### Calculated density, mean nearest-neighbour distance and formation energy of crystals that contain zirconium

I calculated the density, mean nearest-neighbour distance and formation energy of 7 crystals that contain zirconium with PET-OMAD-S in UPET and list the results in the table below. The column of mean atomic masses reflects only the composition given by each formula, not the calculations.

| crystal | structure | density (g/cm³) | mean nearest-neighbour distance (Å) | mean atomic mass (u) | formation energy (eV/atom) |
|---|---|---|---|---|---|
| Zr3Si3Sb8 | P-6 | 6.8 | 2.8146 | 95.14 | 0.0310 |
| Zr3Cu2Rh | Cmmm | 8.3 | 2.7952 | 83.95 | -0.3389 |
| ZrHfSi2 | P4/mmm | 7.2 | 2.6573 | 81.47 | -0.6780 |
| ZrTiNb2Si4 | Pmm2 | 5.8 | 2.5962 | 54.66 | -0.5193 |
| Zr3HfSi8 | Cm | 5.8 | 2.5618 | 56.40 | -0.7390 |
| Zr3C2 | R3m | 6.4 | 2.2590 | 59.54 | -0.7684 |
| ZrHfWC3 | P3m1 | 11.7 | 2.2448 | 81.60 | -0.6723 |

In general, the mean nearest-neighbour distance is larger where the formation energy is higher, although the trend is not strict. Compare ZrHfWC3 and Zr3HfSi8. The formation energy of ZrHfWC3 is higher (-0.6723 eV/atom against -0.7390 eV/atom), but its mean nearest-neighbour distance is smaller (2.2448 Å against 2.5618 Å), contrary to the tendency. The mean formation energy is -0.6964 eV/atom for the 3 crystals that contain hafnium and -0.3989 eV/atom for those that do not.